For 9 crystals of space group P3m1, the net spin moments per atom were calculated with FLEUR at the WC level and are given in the table. Before the calculations, the structures were relaxed using PBEsol. The mean atomic mass is not a result of the calculations. It follows directly from the chemical formula.

```
crystal     net moment per atom (μB)  mean atomic mass (u)
Fe3CoNi2                       1.362                  57.3
CoCu                           0.770                  61.2
GdLuO3                         1.400                  76.0
Co2Ni3Pd                       0.939                  66.7
NiAg                           0.258                  83.3
GdScO3                         1.400                  50.0
Co2Ni2PdPt                     0.898                  89.5
Fe3CoPt2                       1.720                 102.8
CoIr                           0.782                 125.6
```

A clear trend of the mean atomic mass with the net spin moment per atom is not found for these crystals. For CoCu and CoIr, the net spin moment per atom is nearly the same (0.770 μB, 0.782 μB), whereas the mean atomic mass is 61.2 u for CoCu and 125.6 u for CoIr. The largest net spin moment per atom in the table is that of Fe3CoPt2, 1.720 μB, and the smallest is that of NiAg, 0.258 μB.